### Computed estimated Vickers hardness, minimum optical phonon frequency and longitudinal speed of sound of crystals that contain aluminium

In MACE 0.3.16, we ran MACE-MPA-0 calculations on 11 crystals that contain aluminium. The table holds the resulting estimated Vickers hardness, minimum optical phonon frequency and longitudinal speed of sound.

| crystal | estimated Vickers hardness (GPa) | min. optical phonon at Γ (cm⁻¹) | longitudinal speed of sound (km/s) |
|---|---|---|---|
| Al2GaBAs4 (Pmm2) | 5.18 | 73 | 5.3 |
| AlGa4SbAs4 (Cm) | 4.57 | 50 | 4.5 |
| Al4B4Sb5As3 (P3m1) | 4.64 | 29 | 4.9 |
| GaAlSb2 (P3m1) | 3.88 | 51 | 4.2 |
| Al2In4Sb3As3 (C2) | 3.21 | 47 | 3.9 |
| Al3In2As4P (Cm) | 4.41 | 54 | 5.1 |
| AlGa2In3Sb6 (Cm) | 3.19 | 38 | 3.7 |
| AlGaSbP (Pmm2) | 5.04 | 82 | 5.1 |
| Al2GaP2N (P3m1) | 6.88 | 92 | 7.1 |
| Al2Ga2Sb3As (Pm) | 4.04 | 50 | 4.4 |
| AlGaSbP (Pm) | 4.93 | 58 | 5.1 |

The highest minimum optical phonon frequency in the table belongs to Al2GaP2N and the lowest minimum optical phonon frequency to Al4B4Sb5As3. On the whole, the minimum optical phonon frequency rises with the longitudinal speed of sound: where the longitudinal speed of sound is higher, the minimum optical phonon frequency is mostly higher too. Al4B4Sb5As3 and GaAlSb2 go against this tendency. The longitudinal speed of sound is 4.9 km/s for Al4B4Sb5As3 and 4.2 km/s for GaAlSb2, so it is higher for Al4B4Sb5As3, but the minimum optical phonon frequency of Al4B4Sb5As3 is lower: 29 cm⁻¹ compared with 51 cm⁻¹. If you split the table into the 4 crystals that contain phosphorus and the rest, the mean minimum optical phonon frequency is 72 cm⁻¹ for the first group and 48 cm⁻¹ for the second. Calculations of this kind do not tell us whether all of these crystals can be made. Some of them exist only on paper.